Summary of Debye temperature, static permittivity and mean nearest-neighbour distance for crystals of space group Pm

The following table contains calculated values of the Debye temperature, static permittivity and mean nearest-neighbour distance for 10 crystals of space group Pm. The calculations were performed in VASP 6.6.1 with PBE.

| crystal | elastic Debye temperature (K) | static relative permittivity | mean nearest-neighbour distance (Å) |
|---|---|---|---|
| Si3Ge2SnN8 | 611 | 10.38 | 1.792 |
| Al2GaInN4 | 618 | 10.54 | 1.936 |
| ScAl2GaN4 | 663 | 10.72 | 1.931 |
| AlGaB2N4 | 899 | 10.89 | 1.653 |
| Al2AsP | 448 | 10.97 | 2.409 |
| Si7SnC8 | 958 | 11.03 | 1.904 |
| Al2Ga3InP6 | 422 | 12.33 | 2.396 |
| La2YScO6 | 327 | 18.21 | 2.158 |
| SrPbS2O6 | 290 | 25.83 | 1.769 |
| BaTiSO2 | 318 | 29.16 | 2.119 |

Of the crystals in the table, BaTiSO2 has the highest static permittivity, at 29.16, and Si3Ge2SnN8 has the lowest, at 10.38. In general, crystals with a higher static permittivity have a lower Debye temperature, although the relation is not strict. The tendency is not followed by Si7SnC8 and Si3Ge2SnN8. Here Si7SnC8 has the higher static permittivity, 11.03 compared with 10.38, while its Debye temperature of 958 K is higher than the value of 611 K for Si3Ge2SnN8. For the 3 crystals in the table that contain oxygen, the mean static permittivity amounts to 24.40. The remaining crystals average 10.98.